Table of maximum atomic spin moments for crystals of two elements

For 6 crystals of two elements, the table gives the maximum atomic spin moments as calculated with LDA+U in the unnamed code. We take the structures from an earlier relaxation with PBEsol. The mean atomic mass is not a calculated result. It follows from the formula.

| crystal | structure | mean atomic mass (u) | max. spin moment of an atom (μB) |
|---|---|---|---|
| GdCu5 | P6/mmm | 79 | 3.217 |
| MnO2 | rutile | 29 | 2.485 |
| ErS2 | P4/nmm | 77 | 2.875 |
| DyBi | rock salt | 186 | 4.437 |
| HoBi | rock salt | 187 | 3.965 |
| TbBi | rock salt | 184 | 6.068 |

Of all crystals in the table, TbBi has the largest maximum atomic spin moment (6.068 μB) and MnO2 the smallest (2.485 μB). In most cases, a larger maximum atomic spin moment goes together with a higher mean atomic mass. One departure is seen for TbBi, whose maximum atomic spin moment of 6.068 μB is larger than the 3.965 μB of HoBi, while its mean atomic mass of 184 u is lower than the 187 u of HoBi. The 3 crystals that contain bismuth have a mean maximum atomic spin moment of 4.823 μB, the others one of 2.859 μB.